This table contains 8 crystals of space group P4/mmm. Their formation energy and maximum zone-centre phonon frequency without LO shift were computed with HSE06 in the unnamed code.

```
crystal	formation energy (eV/atom)	max. phonon at Γ, no LO shift (cm⁻¹)
NbV3	0.0791	256.53
Ti5Cu3	-0.0604	309.28
Ti2CuMo	-0.0958	303.43
Ti2InW	-0.2080	306.30
Ti5Ni3	-0.2650	319.44
Ti2CuRu	-0.4521	307.84
InP2BrO4	-0.8509	641.17
Al2CuPt3	-0.9293	319.73
```

The maximum zone-centre phonon frequency without LO shift ranges from 256.53 cm⁻¹ for NbV3 to 641.17 cm⁻¹ for InP2BrO4. In most cases, the formation energy is lower where the maximum zone-centre phonon frequency without LO shift is higher. An exception is formed by Ti5Cu3 and Ti2InW: Ti5Cu3 has the higher maximum zone-centre phonon frequency without LO shift (309.28 cm⁻¹ against 306.30 cm⁻¹), yet its formation energy is higher (-0.0604 eV/atom against -0.2080 eV/atom). Ti5Ni3 and Al2CuPt3 have nearly the same maximum zone-centre phonon frequency without LO shift (319.44 cm⁻¹ and 319.73 cm⁻¹), but clearly different values of formation energy (-0.2650 eV/atom and -0.9293 eV/atom).